Density, mean nearest-neighbour distance and formation energy across crystals of space group P2/m

The table below collects the density, mean nearest-neighbour distance and formation energy for 13 crystals of space group P2/m, computed with PBE in VASP. Keep in mind that the mean atomic mass is not an output of the calculations, because the formula fixes it.

\begin{tabular}{lrrrr}
\hline
crystal & mean atomic mass (u) & density (g/cm³) & mean nearest-neighbour distance (Å) & formation energy (eV/atom) \\
\hline
Au2PdPt & 173.9 & 17.39 & 2.86 & -0.0195 \\
ZnCu7 & 63.8 & 8.64 & 2.57 & -0.0243 \\
Al3Co2CuRu2 & 58.1 & 7.68 & 2.51 & -0.3531 \\
Co5Ru & 66.0 & 9.55 & 2.49 & 0.1138 \\
TiNi2WSi4 & 57.7 & 7.13 & 2.41 & -0.3423 \\
CaIn2C2 & 58.7 & 5.28 & 2.29 & 0.8402 \\
BaTiF6 & 37.4 & 3.93 & 2.11 & -3.2033 \\
Al3WN4 & 40.1 & 7.23 & 2.05 & -0.6535 \\
TaNb2VO8 & 45.5 & 6.51 & 1.98 & -2.5366 \\
Mg4SiSnO8 & 26.6 & 4.28 & 1.96 & -2.4309 \\
GaInCu2O4 & 47.0 & 6.08 & 1.92 & -1.2042 \\
ScGaCu2O4 & 38.2 & 5.16 & 1.91 & -1.8188 \\
MnWB8 & 32.5 & 6.73 & 1.83 & -0.1811 \\
\hline
\end{tabular}

Broadly, crystals with a higher mean atomic mass also have a larger mean nearest-neighbour distance, though not every pair follows this. Take GaInCu2O4 and BaTiF6, though. The mean atomic mass of GaInCu2O4 is higher, 47.0 u to 37.4 u, but its mean nearest-neighbour distance, at 1.92 Å, is smaller than the 2.11 Å of BaTiF6. Measured volumes are usually a little smaller than those from PBE, so its densities are slightly too low. Calculations like these do not tell us whether every one of these crystals can actually be made, and some exist only on paper.